Runs with PBEsol in VASP give the maximum atomic spin moment, volume per atom and density of 8 crystals of space group P3m1 shown below. The calculations do not produce the mean atomic mass. The formula determines it.

```
crystal      mean atomic mass (u)  max. spin moment of an atom (μB)  volume per atom (Å³)  density (g/cm³)
LaCeO3                         65                             0.840                 15.43              7.0
MnNiSbI                        91                             3.437                 20.14              7.5
Ti2Ta3Sn2C3                    91                             0.534                 17.26              8.8
Fe2Co5Cu3                      60                             2.198                 10.77              9.2
Co2NiCu2                       61                             1.616                 10.75              9.4
Co2AgRh                        82                             1.770                 12.90             10.6
TiTa2AlCo8                     76                             0.501                 11.86             10.6
TiTa2Co8W                      89                             0.365                 11.91             12.4
```

The largest volume per atom belongs to MnNiSbI (20.14 Å³), the smallest to Co2NiCu2 (10.75 Å³). Across the table, mean atomic masses and volumes per atom mostly rise together. Exceptions exist, among them TiTa2Co8W and LaCeO3. The mean atomic mass of TiTa2Co8W is higher (89 u versus 65 u), while its volume per atom is smaller (11.91 Å³ versus 15.43 Å³). The 5 crystals that contain cobalt have a mean volume per atom of 11.64 Å³, the rest 17.61 Å³.